**Calculated degree of spin polarisation near the Fermi level, density of states near the Fermi level, maximum atomic spin moment and Fermi velocity for crystals of two elements**

I calculated the degree of spin polarisation near the Fermi level, density of states near the Fermi level, maximum atomic spin moment and Fermi velocity of 14 crystals of two elements with MS2 in VASP 6.6.1, and the table below lists the results. Before these calculations I relaxed the structures with PBEsol.

```
crystal    structure  degree of spin polarisation (%)  DOS within 0.2 eV of the Fermi level (states/eV per atom)  max. spin moment of an atom (μB)  mean Fermi velocity (×10⁵ m/s)
FePt2         I4/mmm                             29.2                                                       0.60                             3.134                            5.96
MnAs       NiAs type                             38.4                                                       0.55                             2.840                            4.29
FeNi       CsCl type                             71.1                                                       1.06                             2.856                            3.61
FeNi            R-3m                             64.4                                                       0.85                             2.637                            3.79
MnAs     zinc blende                              8.5                                                       0.60                             3.769                            5.40
CoRh         WC type                             35.6                                                       0.89                             2.071                            4.16
FeCo            Cmmm                             42.4                                                       0.53                             2.629                            5.43
FeRu       CsCl type                             19.0                                                       0.98                             2.259                            4.89
CoCu3           R-3m                             29.5                                                       0.42                             1.828                            6.12
FePt       CsCl type                             71.9                                                       0.93                             3.048                            3.96
MnFe       CsCl type                             80.8                                                       0.80                             2.640                            4.10
Ni3Pt           Pmmm                             44.9                                                       0.69                             0.877                            4.20
MnFe3           P2/m                             27.1                                                       0.68                             2.160                            4.07
FePd       CsCl type                             73.4                                                       0.95                             3.129                            3.63
```

- CoCu3 has the highest Fermi velocity in the table, 6.12 ×10⁵ m/s, and FeNi (CsCl type) the lowest, 3.61 ×10⁵ m/s.
- Crystals with a higher density of states near the Fermi level mostly have a lower Fermi velocity, though not without exceptions.
- FeRu does not fit this: its density of states near the Fermi level is higher than that of MnFe3 (0.98 states/eV per atom against 0.68 states/eV per atom), yet its Fermi velocity is higher (4.89 ×10⁵ m/s against 4.07 ×10⁵ m/s).